This table presents the net spin moments per atom of 15 crystals of space group Pm-3m. The values were computed with r2SCAN using VASP. Mean atomic masses are fixed by the chemical formula and therefore require no calculation.

| crystal | mean atomic mass (u) | net moment per atom (μB) |
|---|---|---|
| Sm3InN | 115.98 | 3.334 |
| Mn3AlC | 40.76 | 1.860 |
| Mn12Si3Ge | 51.01 | 1.784 |
| Fe3NiN | 48.05 | 1.757 |
| Mn4Co8PbSb3 | 78.98 | 1.438 |
| Mn4Co8Pb3Sb | 89.66 | 1.373 |
| ZnFe3C | 48.99 | 1.365 |
| GaFe3N | 50.25 | 1.238 |
| TiCr3N4 | 32.49 | 1.054 |
| Co3HgC | 77.88 | 0.986 |
| ZnNi3O4 | 38.18 | 0.750 |
| NdB6 | 29.87 | 0.518 |
| Mg3FeO4 | 24.09 | 0.500 |
| Zr3VN4 | 47.58 | 0.329 |
| Mg3NiO4 | 24.45 | 0.000 |

A higher mean atomic mass is usually accompanied by a larger net spin moment per atom in this table. Not every pair follows the trend. Co3HgC, whose mean atomic mass is higher than that of Mn3AlC (77.88 u versus 40.76 u), has a net spin moment per atom of 0.986 μB, which is smaller than the 1.860 μB found for Mn3AlC. Of all the entries, Sm3InN shows the largest net spin moment per atom (3.334 μB) and Mg3NiO4 the smallest (0.000 μB). For Fe3NiN the mean atomic mass is 48.05 u and for Zr3VN4 it is 47.58 u, nearly the same value, but the net spin moment per atom is 1.757 μB for the former and 0.329 μB for the latter. For the 3 crystals that contain oxygen, the net spin moment per atom averages 0.417 μB. The other crystals have a mean value of 1.420 μB.